Values for maximum atomic spin moment and maximum gap near the Fermi level of 9 point defects in crystals that contain oxygen come from r2SCAN+D3(BJ) calculations run in the unnamed code.

\begin{tabular}{lrrrr}
\hline
crystal & crystal structure & defect & max. spin moment of an atom (μB) & max. gap near the Fermi level (eV) \\
\hline
Bi2O3 & P31c & Ge-doped, cell of 40 atoms & 0.14 & 1.083 \\
ScZnInO4 & R3m & Zn vacancy, cell of 48 atoms & 0.34 & 2.347 \\
BaO & NiAs type & Rb-doped, cell of 36 atoms & 0.07 & 3.046 \\
SiO2 & C2/c & Br-doped, cell of 36 atoms & 0.14 & 3.087 \\
Al2O3 & R-3c & P-doped, cell of 40 atoms & 0.31 & 3.096 \\
Y2O3 & Ia-3 & Y vacancy (site 1 of 2), cell of 39 atoms & 0.65 & 4.136 \\
Si3SnO8 & Immm & Si vacancy (site 1 of 2), cell of 47 atoms & 0.41 & 4.384 \\
HfO2 & Pca2\_1 & 12.5\% Y & 0.24 & 4.805 \\
RbBe2BO3F2 & R32 & F vacancy, cell of 35 atoms & 0.06 & 4.942 \\
\hline
\end{tabular}

The maximum atomic spin moment says little about the maximum gap near the Fermi level here.